Computed mean nearest-neighbour distance and density in a set of crystals that contain gold

Listed here are 10 crystals that contain gold together with their mean nearest-neighbour distance and density. The values were computed with PET-MAD-S 1.6 in UPET 0.3.1.

| crystal | structure | mean nearest-neighbour distance (Å) | density (g/cm³) |
|---|---|---|---|
| AuHgH3 | cubic perovskite | 2.085 | 11.65 |
| Au2Bi | cubic Laves | 3.005 | 15.42 |
| LuZrAu3Pt | Cm | 2.843 | 15.36 |
| Zr3Au | Pm-3n | 2.839 | 9.32 |
| AgAu2 | I4/mmm | 2.918 | 15.72 |
| Au2I3 | R-3c | 2.906 | 8.20 |
| GaAuSe2 | I-42d | 2.473 | 7.25 |
| In2AgAuI2N2 | C2 | 2.317 | 6.98 |
| GaAuTe2 | P3m1 | 2.661 | 7.02 |
| InAuPdPt | Pmm2 | 2.826 | 15.05 |

The data show that a larger mean nearest-neighbour distance is usually found alongside a higher density. Against the tendency, AuHgH3 shows a higher density than GaAuTe2 (11.65 g/cm³ against 7.02 g/cm³) together with a smaller mean nearest-neighbour distance (2.085 Å against 2.661 Å). The tendency is broken by InAuPdPt and Au2I3 as well. The density is higher for InAuPdPt (15.05 g/cm³) than for Au2I3 (8.20 g/cm³), while the mean nearest-neighbour distance of InAuPdPt (2.826 Å) is smaller than the mean nearest-neighbour distance of Au2I3 (2.906 Å). The density ranges from 6.98 g/cm³ for In2AgAuI2N2 to 15.72 g/cm³ for AgAu2.